**Formation energies in a set of crystals that contain cobalt**

The table below lists the formation energies of 9 crystals that contain cobalt, as calculated with PBEsol in VASP 6.6.1. The mean atomic mass is not a result of the calculations but follows directly from the chemical formula.

```json
[
  {"crystal": "Co6Ag5Ru3 (P3m1)", "formation energy (eV/atom)": 0.28, "mean atomic mass (u)": 85.4},
  {"crystal": "CoGe (P6_3/mmc)", "formation energy (eV/atom)": 0.23, "mean atomic mass (u)": 65.8},
  {"crystal": "ZrCo2Sn2 (I4/mmm)", "formation energy (eV/atom)": -0.07, "mean atomic mass (u)": 89.3},
  {"crystal": "Nb2Co7Mo4 (R3m)", "formation energy (eV/atom)": -0.13, "mean atomic mass (u)": 75.5},
  {"crystal": "Ti5Co11 (P4mm)", "formation energy (eV/atom)": -0.25, "mean atomic mass (u)": 55.5},
  {"crystal": "Co3Ni3Sn4Te2S2 (Cm)", "formation energy (eV/atom)": -0.26, "mean atomic mass (u)": 81.9},
  {"crystal": "CoHS2 (Cmcm)", "formation energy (eV/atom)": -0.33, "mean atomic mass (u)": 31.0},
  {"crystal": "Ti2Al3Co (Pmm2)", "formation energy (eV/atom)": -0.39, "mean atomic mass (u)": 39.3},
  {"crystal": "CoPdIrRuSi8 (Pmm2)", "formation energy (eV/atom)": -0.46, "mean atomic mass (u)": 56.9}
]
```

As a rule, those crystals whose mean atomic mass is higher also have a formation energy that is higher. Not every pair follows the trend. Co3Ni3Sn4Te2S2, whose mean atomic mass is higher than that of CoGe (81.9 u versus 65.8 u), has a formation energy of -0.26 eV/atom, which is lower than the 0.23 eV/atom found for CoGe. Among the crystals in the table, Co6Ag5Ru3 has the highest formation energy, at 0.28 eV/atom, while CoPdIrRuSi8 has the lowest, at -0.46 eV/atom.